Table of effective electron mass and band gap, crystals of space group P3

The table lists the effective electron mass and band gap of 9 crystals of space group P3. All values were calculated with PBEsol in VASP 6.6.1.

| crystal | electron mass (mₑ) | band gap (eV) |
|---|---|---|
| Al5GaAsPN4 | 0.19 | 0.5 |
| HfSi2GeO8 | 0.65 | 4.6 |
| MgZn4CdO6 | 0.16 | 0.8 |
| CsRbNa2Be2F8 | 0.58 | 6.3 |
| CaLi2MgAsPO8 | 0.58 | 4.3 |
| SrLi2MgAsPO8 | 0.59 | 4.3 |
| AlGaIn4N6 | 0.07 | 0.4 |
| BaLi2MgAsPO8 | 0.61 | 4.3 |
| SrAlGaGe2O8 | 0.42 | 3.3 |

Top of the range in effective electron mass: HfSi2GeO8, 0.65 mₑ. Bottom: AlGaIn4N6, 0.07 mₑ. In most cases, where the effective electron mass is larger, the band gap is larger.

Compare BaLi2MgAsPO8 and CsRbNa2Be2F8. BaLi2MgAsPO8 has the larger effective electron mass, 0.61 mₑ against 0.58 mₑ. Its band gap, 4.3 eV, is still smaller than the 6.3 eV of CsRbNa2Be2F8. Mean effective electron mass: 0.23 mₑ for the 3 crystals that contain gallium, 0.53 mₑ for the others.